# Computed values of effective electron mass and effective hole mass for crystals that contain scandium

This table holds calculated effective electron mass and effective hole mass for 7 crystals that contain scandium. I ran the calculations in CP2K at the PBE level.

```
crystal             electron mass (mₑ)  hole mass (mₑ)
ScInCu2O4 (P-31m)                 0.64             3.2
ScAl3O6 (Cm)                      0.40             0.8
ScAl2InO6 (P2_1/c)                0.36             1.3
ScCd2CuS4 (I-42m)                 0.30             2.1
Sc2GaInO6 (P-3m1)                 0.29             0.7
Sc3InN4 (P-6m2)                   0.25             0.3
ScAlInAs3 (Imm2)                  0.14             0.6
```

In most pairs of crystals, the one with the larger effective electron mass also has the larger effective hole mass. The tendency does not hold for ScAl3O6 and ScCd2CuS4. The effective electron mass of ScAl3O6 is larger (0.40 mₑ against 0.30 mₑ), but its effective hole mass (0.8 mₑ) is smaller than that of ScCd2CuS4 (2.1 mₑ).